# Calculated band gap, volume per atom and density of crystals of space group Cm that contain oxygen

Calculations with AM05 in SIESTA supply the band gap, volume per atom and density of the 18 crystals of space group Cm that contain oxygen shown below. The values of mean atomic mass are taken from the formula of each crystal and were not calculated.

\begin{tabular}{lrrrr}
\hline
crystal & band gap (eV) & volume per atom (Å³) & mean atomic mass (u) & density (g/cm³) \\
\hline
Mg2TiSiO6 & 3.62 & 10.986 & 22.1 & 3.334 \\
KLaC2O6 & 3.99 & 13.609 & 29.8 & 3.636 \\
Al3GaO6 & 3.65 & 9.844 & 24.7 & 4.161 \\
ScAl2InO6 & 3.23 & 11.615 & 31.0 & 4.428 \\
MgZn2O3 & 1.46 & 12.018 & 33.8 & 4.676 \\
AlGaO3 & 2.96 & 10.069 & 28.9 & 4.773 \\
Al2GaInO6 & 2.36 & 10.466 & 33.5 & 5.307 \\
AlGa3O6 & 2.46 & 10.362 & 33.2 & 5.323 \\
AlGa2InO6 & 2.11 & 11.366 & 37.7 & 5.511 \\
HfNb2GeO8 & 1.20 & 13.976 & 47.1 & 5.593 \\
BaSrTi2O6 & 2.08 & 12.370 & 41.7 & 5.594 \\
Zr2HfGeO8 & 3.31 & 13.420 & 46.8 & 5.790 \\
MgCd4O5 & 0.21 & 15.539 & 55.4 & 5.920 \\
Zn5CdO6 & 0.61 & 12.497 & 44.6 & 5.927 \\
LaTi2SbO6 & 0.00 & 12.237 & 45.2 & 6.139 \\
MgZn4HgO6 & 0.30 & 12.789 & 48.5 & 6.302 \\
HfGeSn2O8 & 1.59 & 13.412 & 51.4 & 6.361 \\
TaNb2CO2 & 0.00 & 11.050 & 68.5 & 10.288 \\
\hline
\end{tabular}

A tendency is apparent: the band gap is mostly smaller in those crystals where the density is higher. An exception is found in Zr2HfGeO8 and MgZn2O3. The density of Zr2HfGeO8 is higher (5.790 g/cm³ against 4.676 g/cm³), but its band gap, at 3.31 eV, is larger than that of MgZn2O3, at 1.46 eV.

HfGeSn2O8 and MgCd4O5 also run counter to the general trend: with 6.361 g/cm³ against 5.920 g/cm³, HfGeSn2O8 has the higher density, while its band gap (1.59 eV) is larger than that of MgCd4O5 (0.21 eV). Averaged over the 3 crystals that contain zinc, the band gap amounts to 0.79 eV. For the others, the average is 2.18 eV.